Volume per atom and Debye temperature in a set of crystals that contain cadmium

The following table gives calculated values for the volume per atom and Debye temperature of 9 crystals that contain cadmium. All values come from optB88-vdW calculations performed in SIESTA.

```
crystal      structure  volume per atom (Å³)  elastic Debye temperature (K)
CaCdPF          P4/nmm                  18.6                            320
CdS          rock salt                  20.9                            305
CdSnP2           I-42d                  26.7                            272
CdHgS2            P3m1                  26.8                            167
Cd3HgSeS3         P3m1                  27.2                            179
Cd2SnPbP4          I-4                  27.5                            237
CdPbP2           I-42d                  28.4                            221
CdSe       zinc blende                  29.6                            175
CdTe       zinc blende                  36.1                            154
```

At the upper end of the range of volumes per atom stands CdTe with 36.1 Å³, and at the lower end CaCdPF with 18.6 Å³. A higher Debye temperature is usually accompanied by a smaller volume per atom in this table. An exception is CdPbP2 compared with CdHgS2. Its Debye temperature is higher: 221 K versus 167 K. Its volume per atom is larger: 28.4 Å³ versus 26.8 Å³.